### Crystals of four elements: calculated mean nearest-neighbour distance and minimum direct gap

For 9 crystals of four elements, the mean nearest-neighbour distance and minimum direct gap were calculated with PBEsol+D3(BJ). The program used was the unnamed code. The table below shows the results. Only the mean atomic mass does not come from the calculations. It is computed from the formula.

```
crystal    structure  mean nearest-neighbour distance (Å)  mean atomic mass (u)  minimum direct gap (eV)
KLaZr2O6       I-42m                                2.178                 45.64                     3.82
Ba2ZrTiO6     P4/mmm                                2.159                 50.97                     2.41
InGaZnO4         R3m                                1.972                 44.85                     1.23
ScZnGaO4         R3m                                1.951                 34.87                     2.44
ZnAlGaO4         R3m                                1.914                 32.30                     1.99
Mg2SiSnO6         R3                                1.872                 29.14                     3.74
InB3P2N2        Pmm2                                1.634                 29.65                     0.43
GaB3P2N2        Pmm2                                1.603                 24.01                     0.89
AlB3P2N2        Pmm2                                1.599                 18.67                     0.95
```

The largest mean nearest-neighbour distance in the table belongs to KLaZr2O6 (2.178 Å), and the smallest to AlB3P2N2 (1.599 Å). The table shows a tendency for the mean atomic mass to increase with the mean nearest-neighbour distance. Some crystals do not fit this tendency. Compare KLaZr2O6 and Ba2ZrTiO6. KLaZr2O6 has the larger mean nearest-neighbour distance, 2.178 Å against 2.159 Å. Its mean atomic mass, however, is lower: 45.64 u against 50.97 u.